## Calculation of band gap, ionisation energy and surface energy for films that contain indium

Listed below are the band gap, ionisation energy and surface energy of 8 films that contain indium. All values were calculated at the r2SCAN level, with the unnamed plane-wave code used throughout.

```
crystal          crystal structure    film  band gap (eV)  ionisation energy (eV)  surface energy (J/m²)
InCu3O2(0001)                 R-3m   6.5 Å          1.047                   4.805                  0.127
GaIn2As3(11-20)               P3m1   6.4 Å          0.703                   5.185                  0.610
InP(10-10)                wurtzite  10.7 Å          1.376                   5.363                  0.631
ScInCdO4(11-20)                R3m   3.5 Å          2.413                   6.234                  0.972
AlInO3(10-10)             P6_3/mmc   5.6 Å          2.132                   6.221                  1.018
In2O3(0001)                   R-3c   9.7 Å          1.955                   6.552                  1.359
YAlInN3(11-20)                P3m1   8.1 Å          1.230                   4.042                  1.756
ScInN2(11-20)                 R-3m  14.8 Å          0.812                   4.302                  2.292
```

Among the crystals listed, the band gap is largest for ScInCdO4(11-20), at 2.413 eV, and smallest for GaIn2As3(11-20), at 0.703 eV. A tendency is observed for the ionisation energy to be higher where the band gap is larger. YAlInN3(11-20) goes against this: its band gap is larger than that of GaIn2As3(11-20) (1.230 eV against 0.703 eV), yet its ionisation energy is lower (4.042 eV against 5.185 eV). The mean band gap is 1.887 eV for the 4 crystals that contain oxygen and 1.030 eV for those that do not.